The table below lists the maximum atomic spin moment and formation energy of 11 crystals of space group Fd-3m, calculated with PBE in VASP.

| crystal | max. spin moment of an atom (μB) | formation energy (eV/atom) |
|---|---|---|
| Mg8Fe4B | 2.13 | 0.17 |
| Zr3HfV2 | 0.00 | 0.12 |
| NiIr | 0.68 | 0.03 |
| Cr3Co2Si | 0.81 | -0.03 |
| Fe2CoMo3C | 1.32 | -0.04 |
| Cr3Al2CuC | 1.18 | -0.10 |
| Al3Co2Sn | 0.00 | -0.22 |
| ZrHf3Co2 | 0.00 | -0.28 |
| Ta3Fe3C | 2.03 | -0.34 |
| Na8MnAs4 | 2.89 | -0.39 |
| Ta3Al2NiC | 0.00 | -0.59 |

In this set of crystals, the maximum atomic spin moment and the formation energy do not appear to be related in any clear way. At the upper end of the formation energy values is Mg8Fe4B with 0.17 eV/atom. At the lower end is Ta3Al2NiC with -0.59 eV/atom. For the 3 crystals that contain aluminium, the formation energy averages -0.30 eV/atom. The remaining crystals average -0.10 eV/atom.